Crystals of two elements: Young's modulus, formation energy and transverse speed of sound from calculation

CP2K 2026.2 calculations at the LDA level supplied the Young's modulus, formation energy and transverse speed of sound of the 17 crystals of two elements collected here.

| crystal | Young's modulus (GPa) | formation energy (eV/atom) | transverse speed of sound (km/s) |
|---|---|---|---|
| Y2Se3 (P-3m1) | 46 | -1.8130 | 1.732 |
| Na2Te (antifluorite) | 31 | -0.9162 | 1.968 |
| CaCd (CsCl type) | 53 | -0.3930 | 2.066 |
| Ni2Sn (P6_3/mmc) | 120 | -0.0888 | 2.075 |
| SnS (Pnma) | 66 | -0.5182 | 2.202 |
| GeSn3 (P2/m) | 74 | 0.0498 | 2.243 |
| GaSb (wurtzite) | 85 | -0.1399 | 2.439 |
| CuO (rock salt) | 140 | -0.6545 | 2.599 |
| Ge4Sn (I-4m2) | 109 | 0.0432 | 2.802 |
| SiO2 (R32) | 59 | -2.9614 | 3.215 |
| SnC (P6_3mc) | 257 | 0.8254 | 3.866 |
| Si5Sn (I-4m2) | 137 | 0.0881 | 4.085 |
| Si7Sn (Pmm2) | 144 | 0.0599 | 4.336 |
| GaN (rock salt) | 401 | -0.3554 | 4.671 |
| Si3C (P3m1) | 160 | 0.2988 | 4.731 |
| MnSi2 (I4/mcm) | 315 | -0.2724 | 4.970 |
| CaB6 (Pm-3m) | 220 | -0.3948 | 5.856 |

Where the Young's modulus is higher, the transverse speed of sound is usually higher too. The rule does not hold for every pair. Ni2Sn has a higher Young's modulus than SiO2 (120 GPa against 59 GPa), yet a lower transverse speed of sound (2.075 km/s against 3.215 km/s). GaN and CaB6 break the pattern as well. At 401 GPa, GaN has the higher Young's modulus of the two, compared with 220 GPa for CaB6, and its transverse speed of sound is nevertheless lower, at 4.671 km/s against 5.856 km/s.